# Calculated band gap, elastic constant C12 and static permittivity of crystals that contain gallium

The following table holds calculated values. It gives the band gap, elastic constant C12 and static permittivity for 9 crystals that contain gallium. The calculations used PBEsol in VASP.

```
crystal     structure  band gap (eV)  C12 (GPa)  static relative permittivity
ScAlGa2S6          R3          1.448         76                          24.4
GaSiO3          P-31m          3.747        102                           8.1
AlGa2AsP2       I-4m2          1.337         30                          12.7
GaN          wurtzite          1.901        127                          10.4
YGaN2             R3m          1.081         84                          14.0
Zn2GaCuS4       I-42m          1.300         68                           9.8
ScGa2BiO6          R3          2.970        149                          26.4
Sc3Zn2GaO8       R-3m          2.914        119                          15.5
ScAl2GaN4         I-4          3.047        150                          10.5
```

As a rule, a higher elastic constant C12 goes with a larger band gap in this table. GaN and GaSiO3 form an exception. GaN has the higher elastic constant C12 of the two, with 127 GPa against 102 GPa. Its band gap, however, is smaller, with 1.901 eV against 3.747 eV.

The comparison of YGaN2 with AlGa2AsP2 also runs against the tendency. The elastic constant C12 is 84 GPa for YGaN2 and 30 GPa for AlGa2AsP2, so it is higher for YGaN2. The band gap is 1.081 eV for YGaN2 and 1.337 eV for AlGa2AsP2, so it is smaller for YGaN2. The elastic constant C12 ranges from 30 GPa for AlGa2AsP2 to 150 GPa for ScAl2GaN4. Consider the 4 crystals that contain scandium. Their elastic constant C12 has a mean of 124 GPa. The other crystals have a mean elastic constant C12 of 82 GPa.